## Data set of mean nearest-neighbour distance and surface energy for films that contain carbon

Here you will find calculated values of the mean nearest-neighbour distance and surface energy for 6 films that contain carbon. The calculations were done with PET-OMAD-S in UPET.

```json
[
  {"crystal": "Li2CO3(001)", "crystal structure": "C2/c", "film": "11.2 Å", "mean nearest-neighbour distance (Å)": 1.4840, "surface energy (J/m²)": 0.199},
  {"crystal": "NaC(110)", "crystal structure": "I4_1/acd", "film": "4.8 Å", "mean nearest-neighbour distance (Å)": 1.8773, "surface energy (J/m²)": 0.402},
  {"crystal": "Ge3C(11-20)", "crystal structure": "P3m1", "film": "7.2 Å", "mean nearest-neighbour distance (Å)": 2.1246, "surface energy (J/m²)": 0.626},
  {"crystal": "Si3C(11-20)", "crystal structure": "P3m1", "film": "6.8 Å", "mean nearest-neighbour distance (Å)": 1.9758, "surface energy (J/m²)": 0.857},
  {"crystal": "ZrTiC2(110)", "crystal structure": "P4/mmm", "film": "11.4 Å", "mean nearest-neighbour distance (Å)": 2.1871, "surface energy (J/m²)": 1.689},
  {"crystal": "Ta3CN2(010)", "crystal structure": "Amm2", "film": "13.8 Å", "mean nearest-neighbour distance (Å)": 2.0589, "surface energy (J/m²)": 3.194}
]
```

The surface energy and the mean nearest-neighbour distance tend to go together in this table: a higher surface energy usually comes with a larger mean nearest-neighbour distance. Not every pair follows the trend. Si3C(11-20), whose surface energy is higher than that of Ge3C(11-20) (0.857 J/m² versus 0.626 J/m²), has a mean nearest-neighbour distance of 1.9758 Å, which is smaller than the 2.1246 Å found for Ge3C(11-20). The surface energy ranges from 0.199 J/m² for Li2CO3(001) to 3.194 J/m² for Ta3CN2(010).